### Table of density and mean nearest-neighbour distance for a set of crystals of three elements

For 11 crystals of three elements, the density and mean nearest-neighbour distance have been calculated with PET-OMat-S, using UPET. The results are collected in the table below.

```json
[
  {"crystal": "CrGeTe2", "structure": "P-3m1", "density (g/cm³)": 6.1, "mean nearest-neighbour distance (Å)": 2.9135},
  {"crystal": "Zn3Ag3Pb2", "structure": "Pmm2", "density (g/cm³)": 9.3, "mean nearest-neighbour distance (Å)": 2.8290},
  {"crystal": "Sc2MnSe4", "structure": "spinel", "density (g/cm³)": 4.4, "mean nearest-neighbour distance (Å)": 2.5836},
  {"crystal": "FeWB", "structure": "Fmmm", "density (g/cm³)": 12.5, "mean nearest-neighbour distance (Å)": 2.2924},
  {"crystal": "V2AlC", "structure": "P6_3/mmc", "density (g/cm³)": 4.9, "mean nearest-neighbour distance (Å)": 2.1987},
  {"crystal": "BeSiP2", "structure": "R3m", "density (g/cm³)": 2.4, "mean nearest-neighbour distance (Å)": 2.1801},
  {"crystal": "Ti2Mo2C3", "structure": "R3m", "density (g/cm³)": 6.7, "mean nearest-neighbour distance (Å)": 2.1286},
  {"crystal": "YGa3N4", "structure": "P-43m", "density (g/cm³)": 5.5, "mean nearest-neighbour distance (Å)": 2.0340},
  {"crystal": "Ga3InN4", "structure": "Pm", "density (g/cm³)": 6.2, "mean nearest-neighbour distance (Å)": 1.9853},
  {"crystal": "MgWO4", "structure": "P2/c", "density (g/cm³)": 6.6, "mean nearest-neighbour distance (Å)": 1.9186},
  {"crystal": "ZrSiO4", "structure": "I4_1/a", "density (g/cm³)": 5.0, "mean nearest-neighbour distance (Å)": 1.7479}
]
```

The density ranges from 2.4 g/cm³ for BeSiP2 to 12.5 g/cm³ for FeWB. For these crystals, mean nearest-neighbour distance and density appear to vary independently of each other.